The following table reports calculated maximum atomic spin moment and density of states near the Fermi level for 21 point defects in crystals that contain sulfur, obtained with PBE+D3(BJ) in GPAW 26.7.0.

```
crystal    crystal structure                                     defect  max. spin moment of an atom (μB)  DOS within 0.4 eV of the Fermi level (states/eV per atom)
TaMoTe2S2              P-6m2                  V-doped, cell of 24 atoms                             0.890                                                      0.524
VMoSeS3                 P3m1                                    8.33% P                             0.815                                                      0.319
TiMoTeS3                P3m1                                   8.33% Sb                             0.000                                                      0.661
VW2MoS8                 P3m1                                   12.5% Sb                             0.691                                                      0.275
NbVS4                  P-6m2               Nb vacancy, cell of 23 atoms                             0.623                                                      0.562
V2TeSeS2                P3m1                                   12.5% Sc                             0.991                                                      0.624
ReMo3S8                 Pmm2                 Fe-doped, cell of 24 atoms                             1.952                                                      0.394
TiMoTe2S2              P-6m2                                   11.1% Nb                             0.177                                                      0.647
VCrS4                  P-6m2  S vacancy (next to 3 V), cell of 23 atoms                             0.000                                                      0.285
V2SeS3                  P3m1                 Br-doped, cell of 24 atoms                             0.764                                                      0.534
FeS                   P4/nmm                S vacancy, cell of 31 atoms                             1.561                                                      0.632
NbMo3S8                 Pmm2                 Fe-doped, cell of 24 atoms                             1.196                                                      0.400
VW3S8                  P-6m2                                   16.7% Bi                             0.724                                                      0.242
TiWTe2S2               P-6m2                                   12.5% Cl                             0.162                                                      0.468
TaVS4                  P-6m2                 Nb-doped, cell of 24 atoms                             0.813                                                      0.535
NbMoS4                 P-6m2                 Fe-doped, cell of 24 atoms                             1.231                                                      0.509
VSbS4                  P-6m2                 Hg-doped, cell of 24 atoms                             0.480                                                      0.626
VMoS4                  P-6m2         Mo-on-V antisite, cell of 24 atoms                             0.242                                                      0.320
VS2                 P6_3/mmc           F interstitial, cell of 25 atoms                             0.740                                                      0.460
V2W2TeS7                P3m1                                    4.76% P                             0.730                                                      0.457
TaFeS4                 P-6m2                                     25% Br                             1.462                                                      0.338
```

We find no evident connection between the density of states near the Fermi level and the maximum atomic spin moment for this set of crystals.